With the unnamed code, the band gap and mean nearest-neighbour distance were computed at the PBEsol level for 11 crystals that contain barium, which are collected in the following table.

| crystal | structure | band gap (eV) | mean nearest-neighbour distance (Å) |
|---|---|---|---|
| Ba3P2O8 | R-3m | 5.334 | 1.806 |
| Ba2GeO4 | Pnma | 4.244 | 1.999 |
| Ba2LaTaO6 | C2/m | 3.595 | 2.169 |
| Ba2TiSnO6 | P4mm | 2.595 | 2.128 |
| BaSrTi2O6 | Pmma | 1.812 | 2.117 |
| Ba2InPO6 | P4/mmm | 0.178 | 2.042 |
| Ba2Nb3PbO9 | P4/mmm | 0.000 | 2.196 |
| Ba10Al10InBi | Pmm2 | 0.000 | 3.146 |
| BaAu5 | P6/mmm | 0.000 | 2.887 |
| Ba2TaRuO6 | P4/mmm | 0.000 | 2.144 |
| BaAuSi2Ge | I4mm | 0.000 | 2.699 |

When the table is divided into the 8 crystals that contain oxygen and the rest, mean values of the band gap of 2.220 eV and 0.000 eV are found. A tendency is seen for the mean nearest-neighbour distance to be smaller where the band gap is larger. One deviation is found for Ba2LaTaO6 and Ba2InPO6. The band gap is 3.595 eV for Ba2LaTaO6 and 0.178 eV for Ba2InPO6, while the mean nearest-neighbour distance is 2.169 Å and 2.042 Å, so the mean nearest-neighbour distance of Ba2LaTaO6 is larger despite its larger band gap.